**Crystals of space group R3m: band gaps**

This table covers 7 crystals of space group R3m. It shows band gaps. These were computed with G0W0@r2SCAN, using VASP 6.6.1. The atomic positions and cells were first relaxed with r2SCAN+D3(BJ). Unlike the other columns, the mean atomic mass is not computed. The formula gives it.

| crystal | band gap (eV) | mean atomic mass (u) |
|---|---|---|
| InBi3Se6 | 0.9 | 122 |
| InTe | 1.1 | 121 |
| In2TeSe | 0.9 | 109 |
| InSe | 1.3 | 97 |
| Ga2TeSe | 1.4 | 87 |
| WS2 | 1.5 | 83 |
| Al2TeSe | 2.0 | 65 |

Sort the crystals by band gap. The mean atomic mass then mostly falls along the list. So a larger band gap tends to go with a lower mean atomic mass. Compare InTe with In2TeSe. InTe has the larger band gap: 1.1 eV against 0.9 eV. Its mean atomic mass is higher, though: 121 u against 109 u. Going down a group gives this series: Al2TeSe 2.0 eV, Ga2TeSe 1.4 eV, In2TeSe 0.9 eV. Each step decreases the band gap.